## Summary of mean nearest-neighbour distance and maximum zone-centre phonon frequency without LO shift across crystals of three elements

Entries: 15 crystals of three elements. Columns: mean nearest-neighbour distance and maximum zone-centre phonon frequency without LO shift, as calculated with PBE in GPAW.

```
crystal	structure	mean nearest-neighbour distance (Å)	max. phonon at Γ, no LO shift (cm⁻¹)
SrMgI4	R-3m	3.0299	257
Sn4Se3S	Pm-3m	3.0013	90
NaScPd2	P4/mmm	2.8584	229
CsMgCl3	P6_3/mmc	2.7600	362
CeAg2As2	P-3m1	2.7441	166
AlGa2Sb3	P3m1	2.6877	310
ZnHgSe2	P6_3mc	2.5446	216
Al2SbAs	P3m1	2.5439	345
Zn3HgSe4	P3m1	2.5063	222
ZnHgS2	R3m	2.4157	308
CuAgCl2	P3m1	2.3980	238
Zr5SiN8	F-43m	2.0222	776
RuWO4	Cmmm	1.9729	726
ZrGeO4	P-4m2	1.9575	674
MgGeO3	C2/m	1.8761	787
```

As a rule, though not without exceptions, a crystal with a higher maximum zone-centre phonon frequency without LO shift has a smaller mean nearest-neighbour distance. CsMgCl3 and Zn3HgSe4 run against this: CsMgCl3 has the higher maximum zone-centre phonon frequency without LO shift (362 cm⁻¹ against 222 cm⁻¹), yet its mean nearest-neighbour distance is larger, 2.7600 Å against 2.5063 Å. The mean nearest-neighbour distance is largest for SrMgI4 and smallest for MgGeO3, at 3.0299 Å and 1.8761 Å.